This table holds calculated values of the density of states near the Fermi level, Fermi velocity and basal-plane phonon-limited resistivity at 300 K for 10 crystals that contain aluminium, obtained with r2SCAN in the unnamed plane-wave code.

```
crystal           DOS within 0.2 eV of the Fermi level (states/eV per atom)  mean Fermi velocity (×10⁵ m/s)  basal-plane phonon-limited resistivity at 300 K (μΩ cm)
TiNbAlW (P4mm)                                                        0.530                            2.76                                                    48.26
AlWMoC (P3m1)                                                         0.581                            3.53                                                    29.58
AlMoC2 (P-6m2)                                                        0.223                            8.05                                                    10.48
Al3Ag (P-3m1)                                                         0.323                           11.04                                                     5.43
NbAlMo2 (P4/mmm)                                                      0.710                            3.93                                                    55.24
V2AlC (R3m)                                                           0.528                            3.32                                                    14.23
AlCu2Ag (P4mm)                                                        0.254                           11.36                                                     5.22
TaAlCuAg (P4mm)                                                       0.285                            6.68                                                     9.44
TaAlNiCu (P4mm)                                                       0.666                            4.70                                                    17.42
NbAlRu2 (P4/mmm)                                                      0.269                            4.79                                                    11.17
```

In most cases, a crystal with a higher basal-plane phonon-limited resistivity at 300 K also has a higher density of states near the Fermi level. Compared with TaAlNiCu, TiNbAlW has a higher basal-plane phonon-limited resistivity at 300 K, 48.26 μΩ cm against 17.42 μΩ cm, but a density of states near the Fermi level that is lower, 0.530 states/eV per atom against 0.666 states/eV per atom.

The density of states near the Fermi level is highest for NbAlMo2, at 0.710 states/eV per atom, and lowest for AlMoC2, at 0.223 states/eV per atom. Splitting the table, we find a mean density of states near the Fermi level of 0.287 states/eV per atom for the 3 crystals that contain silver and of 0.501 states/eV per atom for the rest.